The maximum zone-centre phonon frequency without LO shift, minimum optical phonon frequency and volume per atom of the 8 crystals of three elements in the following table are calculated values, obtained with PET-OMAD-S+D3(BJ) as implemented in UPET.

| crystal | max. phonon at Γ, no LO shift (cm⁻¹) | min. optical phonon at Γ (cm⁻¹) | volume per atom (Å³) |
|---|---|---|---|
| Ag2CO3 (P2_1/m) | 1491.34 | 17 | 11.7 |
| Zn5TeS4 (R3m) | 350.19 | 32 | 20.2 |
| MoSeS (P-6m2) | 451.88 | 37 | 17.4 |
| Sb4Te3Se3 (C2/m) | 183.98 | 39 | 27.2 |
| InB7N8 (Cm) | 1457.71 | 54 | 11.3 |
| Si4SnC5 (P3m1) | 918.41 | 99 | 11.2 |
| ZrRuN2 (R-3m) | 636.02 | 155 | 10.1 |
| LiScS2 (R-3m) | 377.37 | 213 | 16.4 |

At one end of the range stands Sb4Te3Se3, whose volume per atom of 27.2 Å³ is the largest in the table, and at the other end ZrRuN2, with 10.1 Å³. In general, a higher maximum zone-centre phonon frequency without LO shift goes along with a smaller volume per atom in this set. The tendency does not hold for every pair. Ag2CO3 has the higher maximum zone-centre phonon frequency without LO shift (1491.34 cm⁻¹ against 636.02 cm⁻¹ for ZrRuN2), yet its volume per atom of 11.7 Å³ is larger than that of ZrRuN2, at 10.1 Å³.